The table below collects the band gap, elastic constant C12 and longitudinal speed of sound of 12 crystals of space group Fm-3m, all of which were calculated at the r2SCAN level with VASP.

| crystal | band gap (eV) | C12 (GPa) | longitudinal speed of sound (km/s) |
|---|---|---|---|
| Cs2PtCl6 | 2.266 | 9 | 2.346 |
| Rb2PtCl6 | 2.113 | 11 | 2.687 |
| K2SnCl6 | 2.982 | 13 | 3.225 |
| K2PtCl6 | 2.020 | 13 | 3.001 |
| Sr6BiSbN2 | 0.558 | 20 | 4.467 |
| Ca6AuSiN2 | 0.000 | 34 | 5.532 |
| Ba2AlOsS6 | 0.000 | 62 | 4.997 |
| Ba2YNbO6 | 3.523 | 75 | 6.565 |
| Ba2YTaO6 | 3.977 | 76 | 6.181 |
| BaCaNb2O6 | 0.000 | 104 | 7.293 |
| Ba2AlOsO6 | 0.557 | 133 | 6.352 |
| CaGe2PbO6 | 0.667 | 135 | 7.075 |

The data suggest that the elastic constant C12 is generally higher in crystals whose longitudinal speed of sound is higher. One pair that goes against it is Ca6AuSiN2 and Ba2AlOsS6. Although Ca6AuSiN2 has the higher longitudinal speed of sound, 5.532 km/s compared with 4.997 km/s, its elastic constant C12 of 34 GPa is lower than the 62 GPa of Ba2AlOsS6. Of the crystals in the table, CaGe2PbO6 has the highest elastic constant C12, at 135 GPa, while Cs2PtCl6 has the lowest, at 9 GPa. Those 5 crystals in the table that contain oxygen show a mean elastic constant C12 of 105 GPa, the rest one of 23 GPa.